### Calculated band gaps for a set of crystals of four elements

The table lists the band gaps of 12 crystals of four elements, calculated at the G0W0@PBE level with VASP. The geometries used here were obtained from an earlier relaxation with r2SCAN. Values of the mean atomic mass follow from the formula of each crystal and are not calculation results.

```
crystal     structure  band gap (eV)  mean atomic mass (u)
Ba2H3NO6        P-62m            6.1                    32
SrCaHf2O6        Imm2            5.9                    58
NaLaZr2O6        Amm2            5.2                    44
SrLaAlO4         I4mm            5.1                    45
BaCaZr2O6        Cmmm            4.7                    46
CdHClO         P6_3mc            4.3                    41
Hf2SiGeO8        C2/m            3.4                    49
HfTi2SnO8        Imm2            3.3                    43
Na3SbSeS3         R3m            3.2                    46
ZrTiSi2O8        Immm            3.1                    27
Al5GaSb2P4         Cm            1.4                    48
SrGaSiH          P3m1            0.9                    47
```

No consistent trend connects the band gap with the mean atomic mass in the present data. Of all entries, Ba2H3NO6 shows the largest band gap, 6.1 eV, whereas the band gap of SrGaSiH, 0.9 eV, is the smallest.